The table that follows gives calculated values of minimum optical phonon frequency, bulk modulus and volume per atom for 6 crystals of space group Cmmm. All calculations were run in Quantum ESPRESSO 7.5 with PBE.

```json
[
  {"crystal": "GePbO4", "min. optical phonon at Γ (cm⁻¹)": 51.8, "bulk modulus (GPa)": 154, "volume per atom (Å³)": 12.14},
  {"crystal": "BiVO4", "min. optical phonon at Γ (cm⁻¹)": -429.6, "bulk modulus (GPa)": 151, "volume per atom (Å³)": 13.11},
  {"crystal": "GeSnO4", "min. optical phonon at Γ (cm⁻¹)": 119.3, "bulk modulus (GPa)": 188, "volume per atom (Å³)": 11.14},
  {"crystal": "ScTaO4", "min. optical phonon at Γ (cm⁻¹)": -53.3, "bulk modulus (GPa)": 188, "volume per atom (Å³)": 12.09},
  {"crystal": "MgZnF4", "min. optical phonon at Γ (cm⁻¹)": 79.8, "bulk modulus (GPa)": 95, "volume per atom (Å³)": 11.79},
  {"crystal": "YAl3N4", "min. optical phonon at Γ (cm⁻¹)": 136.2, "bulk modulus (GPa)": 211, "volume per atom (Å³)": 10.17}
]
```

Broadly speaking, volume per atom and minimum optical phonon frequency move in opposite directions: the crystals whose volume per atom is larger mostly show a lower minimum optical phonon frequency. The tendency is not without exceptions. Thus GePbO4 has a larger volume per atom than ScTaO4 (12.14 Å³ against 12.09 Å³), yet its minimum optical phonon frequency is higher: 51.8 cm⁻¹ compared with -53.3 cm⁻¹. No crystal in the table exceeds YAl3N4 in minimum optical phonon frequency (136.2 cm⁻¹), and none falls below BiVO4 (-429.6 cm⁻¹). Volumes from PBE tend to be slightly larger than measured ones, which makes the densities slightly too low. By convention, the table lists imaginary phonon frequencies as negative numbers. A structure that shows one is therefore not stable in the form in which it was computed.